Below are 7 crystals that contain calcium with their density, volume per atom and Young's modulus. I computed every value in the unnamed code at the r2SCAN+D3(BJ) level.

```
crystal,structure,density (g/cm³),volume per atom (Å³),Young's modulus (GPa)
ThCaBr6,Pmma,5.34,29.23,30.07
CaMgH4O4,C2/m,2.39,9.18,78.54
CaHfBr6,Pmma,5.33,27.19,32.01
Ca6GaN5,P6_3/mcm,3.09,17.03,94.05
ThCa2HfBr12,Pmm2,5.30,28.37,31.66
SrCa2F6,I4/mmm,3.67,14.17,105.51
SrCaSbI,P4/mmm,4.41,35.43,50.94
```

- Crystals with a higher Young's modulus mostly have a lower density.
- SrCa2F6 has a higher Young's modulus than CaMgH4O4 (105.51 GPa against 78.54 GPa), yet its density is higher (3.67 g/cm³ against 2.39 g/cm³).
- I find the highest Young's modulus for SrCa2F6 (105.51 GPa) and the lowest Young's modulus for ThCaBr6 (30.07 GPa).
- Of the crystals in the table, 3 contain bromine. Their mean Young's modulus is 31.25 GPa, while the others average 82.26 GPa.

Calculations of this kind do not show whether all of these crystals can be made, and some of them exist only on paper.